Here we look at 10 point defects in crystals that contain vanadium. Their defect formation energy and maximum atomic spin moment were calculated with PBEsol, using the unnamed code, and are collected in the table.

| crystal | crystal structure | defect | defect formation energy (eV) | max. spin moment of an atom (μB) |
|---|---|---|---|---|
| Ca2VO3 | C2/m | O vacancy (next to 3 Ca and 3 V), cell of 47 atoms | 5.80 | 2.063 |
| NbVO4 | P2_1/c | O vacancy (next to 2 Nb and 1 V), cell of 35 atoms | 5.74 | 1.331 |
| Hf2TiVO8 | P2/m | O vacancy (next to 2 Hf and 1 Ti), cell of 23 atoms | 5.69 | 1.214 |
| V2O3 | R-3c | O vacancy, cell of 39 atoms | 5.40 | 0.873 |
| Ti3VO8 | Cmmm | O vacancy (site 2 of 3), cell of 23 atoms | 4.37 | 1.105 |
| V6O7F5 | Amm2 | C interstitial, cell of 37 atoms | 3.87 | 1.564 |
| Mg2V2O7 | C2/m | O vacancy (2-fold site), cell of 32 atoms | 3.74 | 0.486 |
| V2Mn2O7 | C2/m | Mn interstitial, cell of 34 atoms | 1.70 | 3.736 |
| ZrVF6 | Fm-3m | Zr-on-V antisite, cell of 32 atoms | 0.05 | 2.046 |
| VO2 | P4_2/mnm | Li interstitial, cell of 25 atoms | -1.63 | 0.924 |

If we sort the crystals by maximum atomic spin moment, the defect formation energy goes up and down without a clear pattern. Compare the O vacancy in Ca2VO3 with the Zr-on-V antisite in ZrVF6. Their maximum atomic spin moments are almost equal, 2.063 μB and 2.046 μB, while their defect formation energies differ clearly: 5.80 eV against 0.05 eV.

The defect energies assume that atoms are exchanged with the pure elements, and the defects carry no charge.